### The mean nearest-neighbour distance, work function and band gap of films with (11-20) faces that contain bismuth from calculation

Below are the mean nearest-neighbour distance, work function and band gap of 10 films with (11-20) faces that contain bismuth, all calculated with PBEsol using Quantum ESPRESSO 7.5.

```
crystal           crystal structure                    film  mean nearest-neighbour distance (Å)  work function (eV)  band gap (eV)
Bi(11-20)                         –  9 Å, Bi at the surface                                3.034                4.02          0.000
MnBi(11-20)               NiAs type                   6.3 Å                                2.787                4.17          0.000
SnBi(11-20)                       –  9 Å, Sn at the surface                                3.053                4.30          0.000
GaInBiSb(11-20)                 R3m                   6.8 Å                                2.739                4.43          0.000
BiP(11-20)                      R3m                   8.1 Å                                2.688                3.99          0.000
Na6BiSb(11-20)                P-6m2                   8.0 Å                                3.063                3.55          0.000
InBi(11-20)                       –  9 Å, In at the surface                                3.080                4.04          0.000
In2Bi(11-20)               P6_3/mmc                   8.1 Å                                3.134                3.77          0.000
Na2TiBiS4(11-20)                  –  8 Å, Ti at the surface                                2.489                3.53          0.000
BiSb(11-20)                       –  9 Å, Sb at the surface                                2.909                4.48          0.000
```

In this set, In2Bi(11-20) has the largest mean nearest-neighbour distance and Na2TiBiS4(11-20) the smallest mean nearest-neighbour distance, with values of 3.134 Å and 2.489 Å. In this table, the mean nearest-neighbour distance and the work function show no clear relation.